Using VASP, I obtained the mean nearest-neighbour distance, net spin moment per atom and degree of spin polarisation near the Fermi level of 9 crystals that contain samarium at the PBE level. These calculated values are listed in the table.

| crystal | mean nearest-neighbour distance (Å) | net moment per atom (μB) | degree of spin polarisation (%) |
|---|---|---|---|
| SmCuBiO4 (I4mm) | 2.17 | 0.692 | 86.54 |
| SmPtSi3 (I4mm) | 2.56 | 1.124 | 83.40 |
| SmY2ClO4 (P4/mmm) | 2.37 | 0.625 | 100.00 |
| SmCd (CsCl type) | 3.38 | 2.999 | 84.27 |
| SmTiSO2 (P4/mmm) | 2.23 | 1.150 | 88.52 |
| SmRuSi (P4/nmm) | 2.65 | 2.025 | 86.77 |
| SmGa3Pd (I-4m2) | 2.70 | 1.172 | 74.36 |
| SmO (rock salt) | 2.52 | 2.945 | 95.71 |
| LaSm (R-3m) | 3.73 | 3.303 | 64.89 |

On the whole, the net spin moment per atom rises with the mean nearest-neighbour distance: where the mean nearest-neighbour distance is larger, the net spin moment per atom is mostly larger too. The trend breaks down for SmGa3Pd relative to SmO. Its mean nearest-neighbour distance is larger, at 2.70 Å against 2.52 Å, but its net spin moment per atom is smaller, at 1.172 μB against 2.945 μB.

Of the crystals in the table, LaSm has the largest mean nearest-neighbour distance, 3.73 Å, and SmCuBiO4 has the smallest, 2.17 Å. With mean nearest-neighbour distances of 2.56 Å and 2.52 Å, SmPtSi3 and SmO are almost alike in this respect. Their net spin moments per atom, however, are distinctly different: 1.124 μB and 2.945 μB.